Crystals of space group Pm: Young's modulus and Debye temperature

14 crystals of space group Pm. Columns: Young's modulus and Debye temperature. Values calculated with PBEsol, run in the unnamed plane-wave code. The mean atomic mass needs no calculation and is given from the formula.

| crystal | mean atomic mass (u) | Young's modulus (GPa) | elastic Debye temperature (K) |
|---|---|---|---|
| Si2GeN4 | 26.4 | 267.22 | 760.4 |
| Si7Ge | 33.7 | 146.41 | 562.0 |
| Al2In2BiAs3 | 89.7 | 71.47 | 249.3 |
| ZrHfTi2Si4 | 59.7 | 253.24 | 532.2 |
| In4SeS3 | 79.3 | 49.77 | 218.2 |
| HfGeSn2O8 | 51.4 | 122.34 | 371.8 |
| Al2AsP | 40.0 | 108.22 | 442.8 |
| WMoSn2O10 | 48.4 | 29.08 | 198.9 |
| Ga4SeS3 | 56.8 | 35.59 | 215.1 |
| Al4SeS3 | 35.4 | 39.01 | 285.0 |
| HfTi2WSi4 | 71.3 | 251.63 | 476.0 |
| Ba4Cl3F5 | 62.6 | 23.17 | 160.6 |
| GaIn2B5N8 | 29.1 | 196.67 | 597.9 |
| Ba4ClF7 | 59.8 | 25.75 | 171.0 |

In most rows a higher Young's modulus goes with a higher Debye temperature. Exception: ZrHfTi2Si4 has the higher Young's modulus (253.24 GPa vs 196.67 GPa for GaIn2B5N8), but its Debye temperature is lower (532.2 K vs 597.9 K). HfTi2WSi4 against Si7Ge is a further case. The Young's modulus of HfTi2WSi4 is higher (251.63 GPa against 146.41 GPa), while its Debye temperature, at 476.0 K, is lower than the 562.0 K found for Si7Ge.